# Computed volume per atom and minimum direct gap for crystals of three elements

Below are 8 crystals of three elements with their volume per atom and minimum direct gap. The values come from calculations with LDA, run in ABINIT. The mean atomic mass is fixed by the formula. It is not an output of the calculations.

```json
[
  {"crystal": "MgZnSe2 (P3m1)", "volume per atom (Å³)": 23.412, "minimum direct gap (eV)": 1.570, "mean atomic mass (u)": 61.91},
  {"crystal": "NaRhO2 (R-3m)", "volume per atom (Å³)": 10.278, "minimum direct gap (eV)": 1.424, "mean atomic mass (u)": 39.47},
  {"crystal": "BAsO4 (I-4)", "volume per atom (Å³)": 11.061, "minimum direct gap (eV)": 5.201, "mean atomic mass (u)": 24.95},
  {"crystal": "Ga4SbAs3 (I-42m)", "volume per atom (Å³)": 23.304, "minimum direct gap (eV)": 0.223, "mean atomic mass (u)": 78.18},
  {"crystal": "CaSnO3 (Amm2)", "volume per atom (Å³)": 12.913, "minimum direct gap (eV)": 2.417, "mean atomic mass (u)": 41.36},
  {"crystal": "Li8TiO6 (P6_3cm)", "volume per atom (Å³)": 8.948, "minimum direct gap (eV)": 4.330, "mean atomic mass (u)": 13.29},
  {"crystal": "PbSb2O6 (P-31m)", "volume per atom (Å³)": 14.262, "minimum direct gap (eV)": 2.288, "mean atomic mass (u)": 60.75},
  {"crystal": "ZrSnO4 (Cmmm)", "volume per atom (Å³)": 12.213, "minimum direct gap (eV)": 2.234, "mean atomic mass (u)": 45.66}
]
```

Crystals with a larger volume per atom mostly have a higher mean atomic mass too. Compare MgZnSe2 and Ga4SbAs3. The volume per atom is larger for MgZnSe2 (23.412 Å³) than for Ga4SbAs3 (23.304 Å³). The mean atomic mass is lower for MgZnSe2 (61.91 u) than for Ga4SbAs3 (78.18 u). MgZnSe2 has the largest volume per atom in the table, 23.412 Å³. Li8TiO6 has the smallest volume per atom, 8.948 Å³.

The volumes here come from LDA. They are usually slightly smaller than measured, and the densities slightly higher.